Each row gives estimated Vickers hardness, bulk modulus and density for one of 8 crystals that contain germanium. The numbers were calculated with PBEsol, using SIESTA 5.4.2.

| crystal | estimated Vickers hardness (GPa) | bulk modulus (GPa) | density (g/cm³) |
|---|---|---|---|
| Si4Ge3C (P-43m) | 9.76 | 97 | 3.91 |
| Ge3Sn5 (P-43m) | 4.14 | 49 | 5.48 |
| Ge2SiN4 (spinel) | 29.20 | 251 | 5.67 |
| Si5Ge3 (P-43m) | 8.54 | 81 | 3.48 |
| Si4GeC3 (P-43m) | 16.41 | 162 | 3.59 |
| Ge3Sn (P-4m2) | 5.35 | 57 | 5.31 |
| Ge3C5 (P-43m) | 27.73 | 221 | 5.60 |
| Ge3C (P-4m2) | 9.71 | 98 | 5.55 |

The highest estimated Vickers hardness in the table belongs to Ge2SiN4, at 29.20 GPa. The lowest belongs to Ge3Sn5, at 4.14 GPa. In this table, estimated Vickers hardness and bulk modulus tend to rise together. Si4Ge3C and Ge3C go against this tendency. Si4Ge3C has the higher estimated Vickers hardness (9.76 GPa against 9.71 GPa), but its bulk modulus is lower (97 GPa against 98 GPa).